**Density, mean nearest-neighbour distance and formation energy in a set of crystals that contain germanium**

For 9 crystals that contain germanium, I calculated density, mean nearest-neighbour distance and formation energy with PBEsol+D3 in GPAW, and the table collects them. Keep in mind that the mean atomic mass is simply worked out from the formula.

```
crystal     structure  density (g/cm³)  mean atomic mass (u)  mean nearest-neighbour distance (Å)  formation energy (eV/atom)
Ca6GeSnO2       Fm-3m            3.716                 46.38                                 2.54                       -1.70
Si2GeC           Pmm2            3.807                 35.20                                 2.07                        0.37
SiGeC6          P-4m2            4.370                 21.60                                 1.70                        0.63
Si3Ge2SnC2       P3m1            4.614                 46.53                                 2.07                        0.40
CdGeP2          I-42d            4.731                 61.75                                 2.37                       -0.13
GeC3            P-4m2            5.298                 27.17                                 1.71                        0.83
ZnGeAs2         I-42d            5.465                 71.96                                 2.42                       -0.14
Ba3GeO          Pm-3m            5.572                100.12                                 2.87                       -1.36
ZnGeN2           R-3m            7.384                 41.51                                 2.07                       -0.03
```

The highest formation energy in the table belongs to GeC3 at 0.83 eV/atom, and the lowest to Ca6GeSnO2 at -1.70 eV/atom. By and large, the formation energy is lower for crystals whose mean nearest-neighbour distance is larger.

Compare GeC3 with SiGeC6: GeC3 has the larger mean nearest-neighbour distance, 1.71 Å against 1.70 Å, while its formation energy of 0.83 eV/atom is higher than the 0.63 eV/atom of SiGeC6. Mean formation energy: 0.56 eV/atom for the 4 crystals that contain carbon, -0.67 eV/atom for all the others.